**Crystals of space group Amm2 and their calculated mean nearest-neighbour distance, density and formation energy**

Calculations with MACE-MPA-0 in MACE give the mean nearest-neighbour distance, density and formation energy for the 7 crystals of space group Amm2 in the table below. The mean atomic mass is not a result of the calculations. It follows directly from the formula of each crystal.

```
crystal     mean atomic mass (u)  mean nearest-neighbour distance (Å)  density (g/cm³)  formation energy (eV/atom)
ZrHfAl4O10                    34                                 1.90            4.895                      -3.279
CsLuTi2O6                     50                                 2.01            6.331                      -3.005
La4Se3S2O2                    81                                 2.60            5.362                      -2.236
Zn3CdSe4                      78                                 2.51            5.128                      -0.687
NbWB2                         75                                 2.11           11.307                      -0.615
ZrTiSi4                       42                                 2.54            4.483                      -0.600
AlGaIn6Se8                    89                                 2.65            4.998                      -0.538
```

The formation energy ranges from -3.279 eV/atom for ZrHfAl4O10 up to -0.538 eV/atom for AlGaIn6Se8. In most of the table, the mean nearest-neighbour distance grows with the formation energy, so that a higher formation energy tends to come with a larger mean nearest-neighbour distance.

NbWB2 and La4Se3S2O2 go against the tendency. Although the formation energy of NbWB2 is higher (-0.615 eV/atom versus -2.236 eV/atom), its mean nearest-neighbour distance is smaller than that of La4Se3S2O2 (2.11 Å versus 2.60 Å). Averaged over the 3 crystals that contain oxygen, the formation energy is -2.840 eV/atom, compared with -0.610 eV/atom for the remaining crystals.